## Longitudinal speed of sound, Debye temperature and maximum zone-centre phonon frequency without LO shift of crystals that contain hafnium

Here we compare longitudinal speed of sound, Debye temperature and maximum zone-centre phonon frequency without LO shift for 7 crystals that contain hafnium. The values come from calculations with MACE-MPA-0+D3(BJ), run in MACE.

| crystal | structure | longitudinal speed of sound (km/s) | elastic Debye temperature (K) | max. phonon at Γ, no LO shift (cm⁻¹) |
|---|---|---|---|---|
| Hf2SiGeO8 | I-4 | 6.781 | 549 | 820.4 |
| HfSi2SnO8 | P2 | 6.988 | 533 | 907.5 |
| SrCaHf2O6 | Cmmm | 6.400 | 515 | 786.0 |
| KLaHf2O6 | P4/mmm | 6.297 | 482 | 787.1 |
| HfO2 | rutile | 6.201 | 478 | 765.4 |
| Sr3HfSnO7 | I4mm | 6.144 | 474 | 716.8 |
| HfSiN2O | Cc | 5.285 | 406 | 940.3 |

Compare maximum zone-centre phonon frequency without LO shift with longitudinal speed of sound. No clear pattern emerges in this table. A mean maximum zone-centre phonon frequency without LO shift of 889.4 cm⁻¹ holds for the 3 crystals that contain silicon. The remaining crystals average 763.8 cm⁻¹. HfSiN2O has the highest maximum zone-centre phonon frequency without LO shift in the table, at 940.3 cm⁻¹. Sr3HfSnO7 has the lowest maximum zone-centre phonon frequency without LO shift, at 716.8 cm⁻¹.